Calculated volume per atom, density and minimum direct gap of crystals of three elements

The calculations cover 15 crystals of three elements. They were run with r2SCAN in VASP 6.6.1. The table collects the resulting volume per atom, density and minimum direct gap. Unlike the other columns, the mean atomic mass is not computed. It is taken from the formula.

```
crystal          structure  mean atomic mass (u)  volume per atom (Å³)  density (g/cm³)  minimum direct gap (eV)
Al5GaN6             P4/mmm                    24                 8.425              4.7                     3.97
Li7SbO6                 R3                    19                 9.130              3.5                     4.69
Mg2SiO4               Pnma                    20                10.272              3.2                     5.67
TaAsO4                Cmmm                    53                12.087              7.3                     1.30
BaGe2O5                P-1                    45                12.438              6.1                     2.96
Ag2SO4                Fddd                    45                13.637              5.4                     1.90
MgCdO2               I-42d                    42                13.896              5.0                     1.67
Y2SeO2              I4/mmm                    58                17.629              5.4                     3.08
Zn2BeS3               P3m1                    39                17.849              3.7                     3.40
GaIn2P3              I-4m2                    65                23.811              4.6                     1.22
Ca4CBr4             I4/mmm                    55                25.061              3.6                     0.54
In3SbP2               Imm2                    88                28.569              5.1                     0.32
K2Bi4S7               C2/c                    88                29.313              5.0                     1.83
Pb4Te3Se              C2/m                   161                33.439              8.0                     0.99
TlPbBr3   cubic perovskite                   130                40.512              5.3                     1.96
```

The range of the minimum direct gap runs from 0.32 eV for In3SbP2 to 5.67 eV for Mg2SiO4. The minimum direct gap and the mean atomic mass tend to move in opposite directions. A larger minimum direct gap mostly comes with a lower mean atomic mass. Compare Y2SeO2 with MgCdO2. The minimum direct gap of Y2SeO2 is larger, 3.08 eV against 1.67 eV. But the mean atomic mass of Y2SeO2 is higher, 58 u against 42 u.